**Mean nearest-neighbour distance, Debye temperature and bulk modulus of crystals that contain hafnium**

Using UPET 0.3.1 with PET-MAD-S 1.6, we computed the mean nearest-neighbour distance, Debye temperature and bulk modulus of 10 crystals that contain hafnium. The table gives the values. Some of these crystals exist only on paper, and calculations of this kind do not tell whether they can be made.

```
crystal,structure,mean nearest-neighbour distance (Å),elastic Debye temperature (K),bulk modulus (GPa)
MgHfZn4,F-43m,2.7102,260,86.49
HfAl2,P6/mmm,2.7135,394,118.24
Hf3AlC,Cmcm,2.3912,359,125.70
HfMoSi,P3m1,2.5269,309,144.57
HfWSi,P3m1,2.5335,283,155.18
Zr4HfCN4,R3m,2.2807,591,207.98
HfSiGePbO8,P-1,1.8675,559,220.74
Hf2Nb3N5,R-3m,2.2059,472,231.43
HfTaNbC3,Imm2,2.2399,553,257.14
HfWN2,Ama2,2.1941,571,287.16
```

There was a general trend in the table for the mean nearest-neighbour distance to be smaller when the Debye temperature was higher. An exception to this was found in HfAl2 compared with HfMoSi: 394 K against 309 K for the Debye temperature, which is higher for HfAl2, but 2.7135 Å against 2.5269 Å for the mean nearest-neighbour distance, which is larger for HfAl2. The Debye temperature was highest for Zr4HfCN4 (591 K) and lowest for MgHfZn4 (260 K).